Calculations with MACE-MPA-0 in MACE supplied the formation energy, density and mean nearest-neighbour distance of the 11 crystals that contain nitrogen shown in the table. Mean atomic masses in the table follow from the formulas and are not outputs of the calculations.

<table>
<tr><th>crystal</th><th>structure</th><th>formation energy (eV/atom)</th><th>density (g/cm³)</th><th>mean atomic mass (u)</th><th>mean nearest-neighbour distance (Å)</th></tr>
<tr><td>AlGaIn2As3N</td><td>R3m</td><td>-0.10</td><td>5.13</td><td>71</td><td>2.3830</td></tr>
<tr><td>YScIn2N4</td><td>Cm</td><td>-0.77</td><td>6.67</td><td>52</td><td>2.3078</td></tr>
<tr><td>Zr2Hf4C3N3</td><td>Cm</td><td>-1.44</td><td>11.03</td><td>81</td><td>2.2677</td></tr>
<tr><td>Nb4C3N</td><td>Pm-3m</td><td>-0.67</td><td>7.78</td><td>53</td><td>2.2407</td></tr>
<tr><td>Nb3VN4</td><td>Pm-3m</td><td>-0.94</td><td>7.62</td><td>48</td><td>2.1901</td></tr>
<tr><td>HfTi2N3</td><td>C2/m</td><td>-1.78</td><td>8.42</td><td>53</td><td>2.1238</td></tr>
<tr><td>GaIn3N4</td><td>P-4m2</td><td>-0.06</td><td>6.53</td><td>59</td><td>2.1152</td></tr>
<tr><td>WMo3N2</td><td>Imm2</td><td>-0.24</td><td>11.29</td><td>83</td><td>2.1092</td></tr>
<tr><td>Ga3BP2N2</td><td>P-4m2</td><td>-0.24</td><td>4.65</td><td>39</td><td>2.0088</td></tr>
<tr><td>GaAlN2</td><td>Cm</td><td>-1.00</td><td>4.63</td><td>31</td><td>1.9172</td></tr>
<tr><td>BN</td><td>WC type</td><td>1.20</td><td>3.58</td><td>12</td><td>1.7955</td></tr>
</table>

A higher mean atomic mass tends to go with a higher density, although not in every case. One departure from the trend concerns AlGaIn2As3N and Nb3VN4. The mean atomic mass is 71 u for AlGaIn2As3N and 48 u for Nb3VN4, while the density is 5.13 g/cm³ and 7.62 g/cm³ respectively, so the density of AlGaIn2As3N is lower. Density is mean atomic mass divided by volume per atom, so the larger volume per atom of AlGaIn2As3N, 22.875 Å³ against 10.505 Å³ for Nb3VN4, makes it the less dense of the two despite its heavier atoms.